The table below lists the formation energy and shear modulus of 11 crystals that contain titanium. I calculate all values with PET-OMat-S in UPET 0.3.1.

| crystal | structure | formation energy (eV/atom) | shear modulus (GPa) |
|---|---|---|---|
| Hf2TiC3 | P-3m1 | −0.924 | 163.6 |
| ZrHf3Ti4Si8 | Pm | −0.793 | 90.1 |
| Ti2CoNiSi2 | P2_1/m | −0.819 | 87.2 |
| Ti2W2Si3Ge | Pmm2 | −0.254 | 73.0 |
| TiTaSiGe | Pmm2 | −0.319 | 51.9 |
| Ti2Pt2Si3Ge | Pm | −0.543 | 47.8 |
| TiAl2Co | Pmn2_1 | −0.398 | 42.6 |
| TiAlAg2 | Cmcm | −0.091 | 40.9 |
| CaTiCuH6 | F-43m | −0.058 | 24.3 |
| TiGa12 | Im-3 | −0.080 | 11.0 |
| Ti2Ni | antifluorite | 0.047 | 10.5 |

On the whole, the formation energy falls as the shear modulus rises: where the shear modulus is higher, the formation energy tends to be lower. Against this tendency, Ti2W2Si3Ge has a higher shear modulus than Ti2Pt2Si3Ge (73.0 GPa against 47.8 GPa) and yet a higher formation energy (−0.254 eV/atom against −0.543 eV/atom). The shear modulus is highest for Hf2TiC3, at 163.6 GPa, and lowest for Ti2Ni, at 10.5 GPa.